Crystals of space group R-3m: maximum zone-centre phonon frequency without LO shift, lattice parameter c and volume per atom

Calculations with PBE in ABINIT provided the maximum zone-centre phonon frequency without LO shift, lattice parameter c and volume per atom for the 6 crystals of space group R-3m in the following table.

| crystal | max. phonon at Γ, no LO shift (cm⁻¹) | c (Å) | volume per atom (Å³) |
|---|---|---|---|
| BaMgS2 | 256 | 20.33 | 25.04 |
| Al4C3 | 842 | 25.13 | 11.67 |
| AlAuO2 | 675 | 18.51 | 11.46 |
| KYS2 | 264 | 22.08 | 26.19 |
| Li2BrCl | 365 | 18.49 | 19.04 |
| ScInN2 | 564 | 15.76 | 12.27 |

- For maximum zone-centre phonon frequency without LO shift, the extremes are Al4C3 with 842 cm⁻¹ and BaMgS2 with 256 cm⁻¹.
- Crystals with a larger volume per atom mostly have a lower maximum zone-centre phonon frequency without LO shift.
- One case against the tendency: Al4C3, with a larger volume per atom than AlAuO2 (11.67 Å³ against 11.46 Å³), has a maximum zone-centre phonon frequency without LO shift of 842 cm⁻¹, which is higher than the 675 cm⁻¹ of AlAuO2.